## Density of states near the Fermi level and net spin moment per atom of crystals that contain tantalum

We look at the density of states near the Fermi level and net spin moment per atom of 8 crystals that contain tantalum. The numbers are calculated, not measured. The method is r2SCAN, and the program is the unnamed code. Structure relaxation was done separately, with PBEsol. The mean atomic mass is not a calculated result. It follows directly from the formula.

| crystal | mean atomic mass (u) | DOS within 0.2 eV of the Fermi level (states/eV per atom) | net moment per atom (μB) |
|---|---|---|---|
| TaV2CrC4 (C2/m) | 48 | 0.3 | 0.16 |
| TiTaO4 (Cmmm) | 49 | 0.4 | 0.13 |
| TaRuO4 (Cmmm) | 58 | 0.4 | 0.16 |
| Ta2Cr3CN4 (Amm2) | 59 | 0.3 | 0.16 |
| TaMnB2 (Amm2) | 64 | 0.3 | 0.56 |
| TaCrN2 (Cm) | 65 | 0.5 | 0.74 |
| TaCo2 (cubic Laves) | 100 | 0.8 | 1.00 |
| TaCoIr (Imma) | 144 | 1.0 | 0.52 |

The largest net spin moment per atom in the table is that of TaCo2. The smallest is that of TiTaO4. Crystals with a larger net spin moment per atom mostly have a higher mean atomic mass as well. This is a tendency, not a strict rule. TaCrN2 and TaCoIr do not fit the tendency. TaCrN2 has a larger net spin moment per atom (0.74 μB, against 0.52 μB for TaCoIr). Its mean atomic mass is lower all the same (65 u, against 144 u).